## Calculated density and mean nearest-neighbour distance of crystals of space group Cmmm

We calculate the density and mean nearest-neighbour distance of 10 crystals of space group Cmmm. We use r2SCAN and run the calculations in the unnamed plane-wave code. The table below shows the results. The mean atomic mass is not a calculated result. It follows from the formula alone.

| crystal | mean atomic mass (u) | density (g/cm³) | mean nearest-neighbour distance (Å) |
|---|---|---|---|
| ZrNb3C4 | 52.25 | 7.45 | 2.251 |
| Ti2VWO8 | 38.21 | 5.95 | 1.930 |
| TiNbMo2 | 83.17 | 8.50 | 2.707 |
| ZrTi3S8 | 40.94 | 3.30 | 2.387 |
| ScAlN2 | 24.99 | 3.23 | 1.938 |
| ZrSiGe2O8 | 32.71 | 5.56 | 1.862 |
| ZrNb3O8 | 41.49 | 5.68 | 2.032 |
| In3Ni2Cu | 87.57 | 8.36 | 2.615 |
| Ta2O5 | 63.13 | 7.60 | 1.933 |
| VInO4 | 38.29 | 5.66 | 1.904 |

ZrSiGe2O8 shows the smallest mean nearest-neighbour distance, 1.862 Å. TiNbMo2 shows the largest, 2.707 Å. As a rule, a higher mean atomic mass comes with a larger mean nearest-neighbour distance. The rule is a tendency, not a law. An exception is Ta2O5 against ZrTi3S8. Its mean atomic mass is higher (63.13 u against 40.94 u), yet its mean nearest-neighbour distance is smaller (1.933 Å against 2.387 Å).